For 10 films with (11-20) faces, the work function, density of states near the Fermi level and maximum atomic spin moment were calculated with PBEsol, using Quantum ESPRESSO, and are collected in the table below.

| crystal | crystal structure | film | work function (eV) | DOS within 0.2 eV of the Fermi level (states/eV per atom) | max. spin moment of an atom (μB) |
|---|---|---|---|---|---|
| Ti2CoO3(11-20) | – | 8 Å, Co at the surface | 4.4 | 0.439 | 1.441 |
| CoAg(11-20) | R-3m | 8.0 Å | 4.3 | 1.177 | 1.876 |
| CoCu(11-20) | WC type | 3.7 Å | 4.6 | 1.071 | 1.898 |
| CoNi(11-20) | WC type | 4.9 Å | 4.6 | 1.430 | 1.978 |
| AlCo(11-20) | R-3m | 6.7 Å | 4.2 | 1.055 | 1.128 |
| CoNiPt(11-20) | P3m1 | 3.9 Å | 5.0 | 1.387 | 2.049 |
| Mn2CoIrGe2(11-20) | P-6m2 | 8.3 Å | 4.8 | 0.746 | 3.006 |
| NbVN2(11-20) | P-6m2 | 5.7 Å | 4.1 | 0.519 | 0.462 |
| AlCoRh(11-20) | P3m1 | 6.7 Å | 4.4 | 1.092 | 1.590 |
| AlCo2Cu3(11-20) | – | 7 Å, Al at the surface | 4.4 | 0.827 | 1.506 |

Crystals with a larger maximum atomic spin moment tend to have a larger work function as well, though not without exception. An exception can be seen in CoAg(11-20) and Ti2CoO3(11-20). With a maximum atomic spin moment of 1.876 μB against 1.441 μB, CoAg(11-20) has the larger maximum atomic spin moment, and still its work function is smaller: 4.3 eV against 4.4 eV for Ti2CoO3(11-20). No crystal in the table has a work function above that of CoNiPt(11-20), which is 5.0 eV, and none has one below that of NbVN2(11-20), which is 4.1 eV.